Each row is one of 6 crystals of space group Pm that contain phosphorus. The columns give the lattice parameter a, effective electron mass and lattice parameter b. These are calculated values, obtained with LDA in VASP 6.6.1.

\begin{tabular}{lrrr}
\hline
crystal & a (Å) & electron mass (mₑ) & b (Å) \\
\hline
AlIn7As2P6 & 7.1372 & 0.05 & 4.13 \\
GaIn7As2P6 & 7.1367 & 0.03 & 4.12 \\
Al2In2As3P & 5.7754 & 0.07 & 4.08 \\
GaIn5P6 & 7.0580 & 0.06 & 4.07 \\
YAlGa2P4 & 6.4128 & 0.39 & 3.91 \\
Ga2AsP & 6.7381 & 0.08 & 3.89 \\
\hline
\end{tabular}

Sorting by effective electron mass roughly reverses the order by lattice parameter b. Crystals with a larger effective electron mass mostly have a smaller lattice parameter b. The trend does not hold for AlIn7As2P6 and GaIn7As2P6. Effective electron mass: 0.05 mₑ for AlIn7As2P6, 0.03 mₑ for GaIn7As2P6. Lattice parameter b: 4.13 Å for AlIn7As2P6, 4.12 Å for GaIn7As2P6. So AlIn7As2P6 has the larger effective electron mass, but its lattice parameter b is larger.

Of the crystals listed, 3 contain aluminium. On average their effective electron mass is 0.17 mₑ. The other crystals average 0.06 mₑ. Among these crystals, the effective electron mass of YAlGa2P4 is largest, at 0.39 mₑ. The effective electron mass of GaIn7As2P6 is smallest, at 0.03 mₑ.